## Computed maximum atomic spin moment and gap between filled and empty levels of point defects in crystals that contain boron

The table below lists maximum atomic spin moment and gap between filled and empty levels for 6 point defects in crystals that contain boron, all calculated with HSEsol in VASP. All structures used here come from an earlier relaxation with PBEsol.

| crystal | crystal structure | defect | max. spin moment of an atom (μB) | gap between filled and empty levels (eV) |
|---|---|---|---|---|
| BP | zinc blende | P vacancy, cell of 31 atoms | 0.093 | 0.00 |
| Al3GaB2N6 | P31m | 25% Hg | 0.215 | 0.00 |
| AlBN2 | P3m1 | N vacancy (next to 1 B), cell of 35 atoms | 0.269 | 1.52 |
| Al2B3N5 | Cm | Al vacancy (site 2 of 2), cell of 29 atoms | 0.492 | 0.61 |
| BN | – | Ge-doped, sheet, cell of 32 atoms | 0.366 | 1.79 |
| AlB2N3 | I-4m2 | Cd-doped, cell of 30 atoms | 0.132 | 0.00 |

Sorting by gap between filled and empty levels mostly sorts by maximum atomic spin moment as well: crystals with a larger gap between filled and empty levels generally show a larger maximum atomic spin moment. The trend breaks for the N vacancy in AlBN2 and the Al vacancy in Al2B3N5. With 1.52 eV against 0.61 eV, the gap between filled and empty levels of the N vacancy in AlBN2 is larger, while its maximum atomic spin moment of 0.269 μB is smaller than the 0.492 μB of the Al vacancy in Al2B3N5. For maximum atomic spin moment, the range runs from 0.093 μB for the P vacancy in BP up to 0.492 μB for the Al vacancy in Al2B3N5.